## Density of states near the Fermi level, change in volume per atom and distance to the site's neighbours of point defects in crystals that contain rhodium

The table lists the density of states near the Fermi level, change in volume per atom and distance to the site's neighbours of 12 point defects in crystals that contain rhodium, calculated with r2SCAN in VASP 6.6.1.

| crystal | crystal structure | defect | DOS within 0.4 eV of the Fermi level (states/eV per atom) | change in volume (%) | mean distance to neighbours (Å) |
|---|---|---|---|---|---|
| RhO2 | P4_2/mnm | Al-doped, cell of 24 atoms | 0.5 | -1.81 | 1.90 |
| Rh | fcc | 12.5% V | 1.1 | -1.01 | 2.68 |
| CaRh2 | cubic Laves | Cd-doped, cell of 24 atoms | 0.9 | -0.90 | 3.08 |
| TaCo2Rh | P4/mmm | 12.5% Ni | 0.8 | -0.87 | 2.58 |
| LaIn5Rh | P4/mmm | Cd-doped, cell of 28 atoms | 0.3 | -0.32 | 3.31 |
| LiAl2Rh | Heusler | Ge-doped, cell of 32 atoms | 0.3 | -0.06 | 2.57 |
| HfRh3 | Cu3Au type | Sc-doped, cell of 32 atoms | 0.8 | -0.05 | 2.77 |
| Ti2Rh | I4/mcm | 25% Ag | 1.5 | 0.87 | 2.71 |
| CrRh3 | Cu3Au type | 16.7% Pt | 1.1 | 1.15 | 2.69 |
| Co7Rh3 | P3m1 | 14.3% Fe | 1.0 | 1.23 | 2.54 |
| Rh2As | antifluorite | Sb-doped, cell of 24 atoms | 0.4 | 2.08 | 2.56 |
| BaRh2As2 | I4/mmm | Pb-doped, cell of 25 atoms | 0.6 | 2.18 | 2.70 |

Comparing density of states near the Fermi level with distance to the site's neighbours for these crystals gave no clear tendency in either direction.